Calculated maximum atomic spin moments for crystals that contain cobalt

Using VASP at the r2SCAN level, we calculated the maximum atomic spin moments of 10 crystals that contain cobalt. The values are listed below. The geometries come from an earlier relaxation with PBE. The mean atomic mass is not a result of the calculations. It follows directly from the chemical formula.

```
crystal      structure  mean atomic mass (u)  max. spin moment of an atom (μB)
MnFe3CoPt3       P-4m2                   108                             3.902
MnFe3Co2Ni2       Fmmm                    57                             3.631
FeCo              R-3m                    57                             2.811
AlCo4SiO8        F-43m                    30                             2.789
Fe5Co            P-3m1                    56                             2.747
CoNi2Cu2        I4/mmm                    61                             1.947
V4Co3Ni5Sn4      P-43m                    72                             1.759
TiCoNiAg          P4mm                    68                             1.265
Ti3CoRuMo         P4mm                    67                             1.229
Al3CoNiIr         P4mm                    65                             0.853
```

The largest maximum atomic spin moment here is that of MnFe3CoPt3, 3.902 μB, and the smallest is found for Al3CoNiIr, 0.853 μB. In this table there is no clear relation between the mean atomic mass and the maximum atomic spin moment. Of the crystals in the table, 4 contain iron. Their mean maximum atomic spin moment is 3.273 μB, whereas that of the rest is 1.640 μB.